Calculated outward shift of the neighbours, defect formation energy and maximum shift of a host atom of point defects in crystals that contain carbon

The table lists the outward shift of the neighbours, defect formation energy and maximum shift of a host atom of 7 point defects in crystals that contain carbon, calculated with MACE-MPA-0+D3(BJ) in MACE 0.3.16.

| crystal | crystal structure | defect | mean outward shift of neighbours (Å) | defect formation energy (eV) | max. shift of a host atom (Å) |
|---|---|---|---|---|---|
| AgCNO | Cmcm | N vacancy, cell of 31 atoms | -0.63 | -1.633 | 1.43 |
| Si2CO6 | C2 | O vacancy (site 3 of 3), cell of 35 atoms | -0.25 | 5.264 | 0.50 |
| Si5SnC6 | P3m1 | C-on-Si antisite (site 4 of 5), cell of 48 atoms | -0.20 | 4.110 | 0.30 |
| ZnCdC2O6 | R-3 | O vacancy, cell of 39 atoms | -0.13 | 4.804 | 0.42 |
| SiC | R3m | Si-on-C antisite, +2% biaxial strain in the (111) plane, cell of 54 atoms | 0.27 | 4.028 | 0.28 |
| Al2TeC | R3m | Al vacancy (4-fold site), cell of 27 atoms | 0.29 | 1.636 | 0.29 |
| Ga2CS | R3m | Ga vacancy (4-fold site), cell of 27 atoms | 0.30 | 1.491 | 0.30 |

The largest maximum shift of a host atom belongs to the N vacancy in AgCNO, at 1.43 Å. The smallest maximum shift of a host atom belongs to the Si-on-C antisite in SiC, at 0.28 Å. The outward shift of the neighbours mostly runs against the maximum shift of a host atom: crystals with a larger maximum shift of a host atom generally show a smaller outward shift of the neighbours. Not every pair follows the tendency. The Ga vacancy in Ga2CS has the larger maximum shift of a host atom (0.30 Å, compared with 0.28 Å for the Si-on-C antisite in SiC), yet its outward shift of the neighbours is larger (0.30 Å, compared with 0.27 Å). The 3 crystals that contain oxygen have a mean maximum shift of a host atom of 0.78 Å. For the others, the mean is 0.29 Å. We consider neutral defects only, and the energies assume that atoms are exchanged with the pure elements.